**Minimum direct gaps of crystals that contain zirconium**

For 10 crystals that contain zirconium, the table gives the minimum direct gaps. These values come from calculations with HSE06, carried out in VASP 6.6.1. Before these calculations, the structures had been relaxed with a different method, PBE. Unlike the other columns, the mean atomic mass needs no calculation beyond the chemical formula.

```json
[
  {"crystal": "Sc2ZrS2N2", "structure": "P-6m2", "minimum direct gap (eV)": 1.90, "mean atomic mass (u)": 39},
  {"crystal": "ZrHf2GeO8", "structure": "P-4m2", "minimum direct gap (eV)": 2.31, "mean atomic mass (u)": 54},
  {"crystal": "ZrPtGe", "structure": "half-Heusler", "minimum direct gap (eV)": 2.42, "mean atomic mass (u)": 120},
  {"crystal": "ZrGe3O8", "structure": "Pmmm", "minimum direct gap (eV)": 2.63, "mean atomic mass (u)": 36},
  {"crystal": "Sc2ZrGeO7", "structure": "Cmc2_1", "minimum direct gap (eV)": 3.49, "mean atomic mass (u)": 33},
  {"crystal": "ZrTiO4", "structure": "Cmmm", "minimum direct gap (eV)": 3.78, "mean atomic mass (u)": 34},
  {"crystal": "ZrHf2TiO8", "structure": "Cmm2", "minimum direct gap (eV)": 4.15, "mean atomic mass (u)": 52},
  {"crystal": "Ca2ZrTiO6", "structure": "Amm2", "minimum direct gap (eV)": 4.98, "mean atomic mass (u)": 32},
  {"crystal": "ZrSi3O8", "structure": "P3", "minimum direct gap (eV)": 6.75, "mean atomic mass (u)": 25},
  {"crystal": "ZrSi2O6", "structure": "C2", "minimum direct gap (eV)": 7.05, "mean atomic mass (u)": 27}
]
```

If we compare the minimum direct gap with the mean atomic mass, the one generally rises as the other falls, though not in every case. One exception is ZrPtGe compared with Sc2ZrS2N2. Although the minimum direct gap of ZrPtGe is larger, at 2.42 eV against 1.90 eV, its mean atomic mass of 120 u is higher than the 39 u of Sc2ZrS2N2. Averaged over the 4 crystals that contain germanium, the minimum direct gap comes to 2.71 eV. For the remaining crystals the mean is 4.77 eV.